Mean nearest-neighbour distance, lattice parameter c, density and longitudinal speed of sound of crystals of the CdI2 type

For 8 crystals of the CdI2 type, mean nearest-neighbour distance, lattice parameter c, density and longitudinal speed of sound were calculated with PBEsol using GPAW 26.7.0 and are tabulated below.

```
crystal  mean nearest-neighbour distance (Å)  c (Å)  density (g/cm³)  longitudinal speed of sound (km/s)
Ta2C                                  2.1802   4.92           15.173                                5.58
PtRu2                                 2.6085   6.64           15.790                                5.85
RhRu2                                 2.6275   6.54           12.563                                6.86
IrRu2                                 2.6436   6.56           16.087                                6.49
SrSi2                                 2.6526   5.04            3.482                                5.52
NaGe2                                 2.6879   5.01            3.993                                3.76
SrPb2                                 3.1610   5.08            8.223                                2.54
BaPb2                                 3.2157   5.25            8.373                                2.57
```

The longitudinal speed of sound is highest for RhRu2 (6.86 km/s) and lowest for SrPb2 (2.54 km/s). A higher longitudinal speed of sound tends to go with a smaller mean nearest-neighbour distance, with some exceptions. Compared with Ta2C, RhRu2 has the higher longitudinal speed of sound (6.86 km/s against 5.58 km/s), yet its mean nearest-neighbour distance of 2.6275 Å is larger than the 2.1802 Å of Ta2C. Ta2C and SrSi2 have nearly the same longitudinal speed of sound (5.58 km/s and 5.52 km/s) but a clearly different mean nearest-neighbour distance (2.1802 Å and 2.6526 Å).